Bulk modulus and Young's modulus of crystals of three elements

The table lists the bulk modulus and Young's modulus of 10 crystals of three elements, calculated with SevenNet-0 in SevenNet 0.13.0.

| crystal | bulk modulus (GPa) | Young's modulus (GPa) |
|---|---|---|
| TiTa5C6 (C2/m) | 298.6 | 336.7 |
| TaNbN2 (P-6) | 285.1 | 210.8 |
| VW2Si6 (Fmmm) | 219.3 | 195.8 |
| HfTaC (R3m) | 206.8 | 160.3 |
| FeNi2Pt (Pmm2) | 148.8 | 135.0 |
| HfMnW (Imma) | 164.5 | 105.0 |
| Zr2TlC (P6_3/mmc) | 103.1 | 104.2 |
| ZrCoAs (half-Heusler) | 143.8 | 103.5 |
| YVRu2 (P4/mmm) | 169.6 | 92.2 |
| AlGa2P3 (I-4m2) | 74.8 | 75.9 |

Among the entries, the highest bulk modulus belongs to TiTa5C6, at 298.6 GPa, and the lowest to AlGa2P3, at 74.8 GPa. The data show a tendency for the Young's modulus to be higher in crystals whose bulk modulus is higher. The tendency does not hold for YVRu2 relative to FeNi2Pt: with 169.6 GPa against 148.8 GPa, YVRu2 has the higher bulk modulus, but its Young's modulus of 92.2 GPa is lower than that of FeNi2Pt, 135.0 GPa. Averaged over the 3 crystals that contain tantalum, the bulk modulus is 263.5 GPa. For the remaining crystals, the mean is 146.3 GPa.